Crystals of space group P-6m2 that contain magnesium: density, mean nearest-neighbour distance and formation energy

The table holds density, mean nearest-neighbour distance and formation energy for 18 crystals of space group P-6m2 that contain magnesium. The values come from PBEsol calculations run in VASP. Mean atomic mass comes from the formula alone, not from the calculations.

| crystal | mean atomic mass (u) | density (g/cm³) | mean nearest-neighbour distance (Å) | formation energy (eV/atom) |
|---|---|---|---|---|
| MgSc2SnO6 | 32.9 | 4.6 | 1.9998 | -2.735 |
| MgSnN2 | 42.8 | 5.5 | 2.1365 | -0.330 |
| Rb2Mg2I3Br3 | 84.0 | 3.9 | 2.9808 | -1.572 |
| MgMoN2 | 37.1 | 6.2 | 2.1044 | -0.631 |
| MgHfInC | 82.4 | 7.8 | 2.4588 | -0.321 |
| KMgScH6 | 12.7 | 2.2 | 2.1006 | -0.195 |
| CaMg14Zr | 29.5 | 2.1 | 3.1263 | 0.033 |
| MgZnGeSb2 | 81.2 | 5.2 | 2.6505 | 0.035 |
| CaYMg4 | 37.7 | 2.4 | 3.1692 | -0.095 |
| Mg14CdSb | 35.9 | 2.7 | 3.1233 | -0.053 |
| MgZr4GeC2 | 60.7 | 5.8 | 2.4818 | -0.703 |
| MgIn2SnO6 | 46.9 | 6.1 | 2.0323 | -1.755 |
| NaMg14Ta | 34.0 | 2.6 | 3.0621 | 0.136 |
| Mg7Sn | 36.1 | 2.7 | 3.1221 | -0.060 |
| LiMg4As3 | 41.1 | 3.2 | 2.6494 | -0.378 |
| Mg7Zn | 29.4 | 2.3 | 3.0672 | 0.007 |
| Li7Mg | 9.1 | 0.8 | 3.0237 | -0.019 |
| MgCo6P4 | 45.6 | 6.9 | 2.2524 | -0.745 |

The tendency is clear but not strict: a higher formation energy usually means a larger mean nearest-neighbour distance. The tendency fails for KMgScH6 and Rb2Mg2I3Br3. Although KMgScH6 has the higher formation energy (-0.195 eV/atom against -1.572 eV/atom), its mean nearest-neighbour distance is smaller (2.1006 Å against 2.9808 Å). The highest formation energy in the table belongs to NaMg14Ta (0.136 eV/atom), the lowest to MgSc2SnO6 (-2.735 eV/atom).